**A comparison of minimum direct gaps across crystals that contain germanium**

For 17 crystals that contain germanium, the minimum direct gaps were calculated with revPBE, using GPAW 26.7.0, and the results are collected in the following table. The crystal structures had been relaxed beforehand with PBEsol. The column of mean atomic mass is obtained from the formula of each crystal rather than from the calculations.

```
crystal     structure  mean atomic mass (u)  minimum direct gap (eV)
Zr2SiGeO8        Pmmm                  34.3                    1.235
Al2SiGeO7          Cm                  24.2                    3.834
Si3Ge            P3m1                  39.2                    0.845
TiGeO4           Cmmm                  30.7                    1.341
Si3GeSn2         Imm2                  65.7                    0.245
SiGeO4           Cmmm                  27.5                    3.204
SiGeO4           P321                  27.5                    4.047
Si5GeN8            Pm                  23.2                    4.322
GeO2           P3_221                  34.9                    3.603
GeO2           P3_121                  34.9                    3.642
Ge3N4          P6_3/m                  39.1                    2.215
GeSnO4           Cmmm                  42.6                    1.057
Si5Ge6Sn         Pmm2                  57.9                    0.290
La2MgGeO6      P4/mmm                  47.1                    3.091
ZrHfSiGeO8        I-4                  41.5                    4.431
WGeO5            I4mm                  48.1                    2.357
Ru4Si3Ge           R3                  70.1                    0.281
```

A larger minimum direct gap is, for the most part, accompanied by a lower mean atomic mass. ZrHfSiGeO8 departs from this trend. Its minimum direct gap is larger than that of TiGeO4 (4.431 eV against 1.341 eV), yet its mean atomic mass is higher (41.5 u against 30.7 u).

A calculation of this type says nothing about whether a given crystal can be made, and some of those listed here exist only on paper.